### Calculated effective electron mass, mean nearest-neighbour distance and effective hole mass for crystals that contain tin

Each row is one of 10 crystals that contain tin, and the columns give the effective electron mass, mean nearest-neighbour distance and effective hole mass. The numbers are calculated, using r2SCAN as implemented in VASP.

| crystal | electron mass (mₑ) | mean nearest-neighbour distance (Å) | hole mass (mₑ) |
|---|---|---|---|
| CsSnIBrCl (Pmm2) | 0.22 | 3.0803 | 0.1 |
| RbKSn2O3 (R-3m) | 0.30 | 2.3244 | 0.2 |
| Si3Sn2C (P321) | 0.40 | 2.0800 | 0.4 |
| Sc2SnTe4 (I-4m2) | 0.49 | 2.9107 | 0.4 |
| ZrSiSn2O6 (Amm2) | 0.34 | 1.8701 | 0.5 |
| Sn2AsP (R3m) | 0.41 | 2.5731 | 0.5 |
| TaSn2BiO6 (R-3) | 0.98 | 2.1026 | 0.6 |
| GeSnN2 (Ima2) | 0.27 | 1.9543 | 0.6 |
| Si2GeSnO8 (Imm2) | 0.33 | 1.8019 | 1.4 |
| ZrSi4Ge2SnO16 (Cm) | 0.49 | 1.8307 | 1.5 |

If you sort by effective hole mass, the mean nearest-neighbour distance tends to drop as you go along. It is a tendency, not a strict rule. One pair that breaks the pattern is Sn2AsP and Si3Sn2C. The effective hole mass of Sn2AsP is 0.5 mₑ and that of Si3Sn2C is 0.4 mₑ, yet the mean nearest-neighbour distance of Sn2AsP, 2.5731 Å, is larger than the 2.0800 Å of Si3Sn2C. The mean nearest-neighbour distance spans from 1.8019 Å for Si2GeSnO8 up to 3.0803 Å for CsSnIBrCl.